Calculated formation energy and maximum atomic spin moment for crystals of space group P2/m

Calculated formation energy and maximum atomic spin moment for 11 crystals of space group P2/m are tabulated here. Method: PBE, program: Quantum ESPRESSO 7.5. Unlike the other columns, the mean atomic mass needs no calculation: the formula fixes it.

```json
[
  {"crystal": "Hf2TaVO8", "formation energy (eV/atom)": -2.9877, "mean atomic mass (u)": 59.7, "max. spin moment of an atom (μB)": 1.478},
  {"crystal": "Nb3VO8", "formation energy (eV/atom)": -2.5162, "mean atomic mass (u)": 38.1, "max. spin moment of an atom (μB)": 1.510},
  {"crystal": "LiV2O4", "formation energy (eV/atom)": -2.2708, "mean atomic mass (u)": 24.7, "max. spin moment of an atom (μB)": 1.208},
  {"crystal": "VAlCu4O8", "formation energy (eV/atom)": -1.2858, "mean atomic mass (u)": 32.9, "max. spin moment of an atom (μB)": 0.011},
  {"crystal": "Cr2FeCoMo2B4", "formation energy (eV/atom)": -0.3901, "mean atomic mass (u)": 45.4, "max. spin moment of an atom (μB)": 1.728},
  {"crystal": "FeNi2Pt", "formation energy (eV/atom)": -0.1028, "mean atomic mass (u)": 92.1, "max. spin moment of an atom (μB)": 2.936},
  {"crystal": "FeCo3Ni4", "formation energy (eV/atom)": -0.0103, "mean atomic mass (u)": 58.4, "max. spin moment of an atom (μB)": 2.706},
  {"crystal": "CoCu2Pt", "formation energy (eV/atom)": 0.0025, "mean atomic mass (u)": 95.3, "max. spin moment of an atom (μB)": 1.823},
  {"crystal": "FeNi2Cu", "formation energy (eV/atom)": 0.0332, "mean atomic mass (u)": 59.2, "max. spin moment of an atom (μB)": 2.792},
  {"crystal": "Co4Ni8PdPt", "formation energy (eV/atom)": 0.0502, "mean atomic mass (u)": 71.9, "max. spin moment of an atom (μB)": 1.896},
  {"crystal": "Co5Ru", "formation energy (eV/atom)": 0.1161, "mean atomic mass (u)": 66.0, "max. spin moment of an atom (μB)": 1.865}
]
```

The formation energy ranges from -2.9877 eV/atom for Hf2TaVO8 to 0.1161 eV/atom for Co5Ru. The maximum atomic spin moment and the formation energy tend to rise together, with some exceptions.

The comparison between FeNi2Pt and Co5Ru breaks the pattern. The maximum atomic spin moment is 2.936 μB for FeNi2Pt and 1.865 μB for Co5Ru, but the formation energy of FeNi2Pt, -0.1028 eV/atom, is lower than the 0.1161 eV/atom found for Co5Ru. Crystals that contain vanadium, 4 in all, show a mean formation energy of -2.2651 eV/atom. For the others the mean is -0.0430 eV/atom.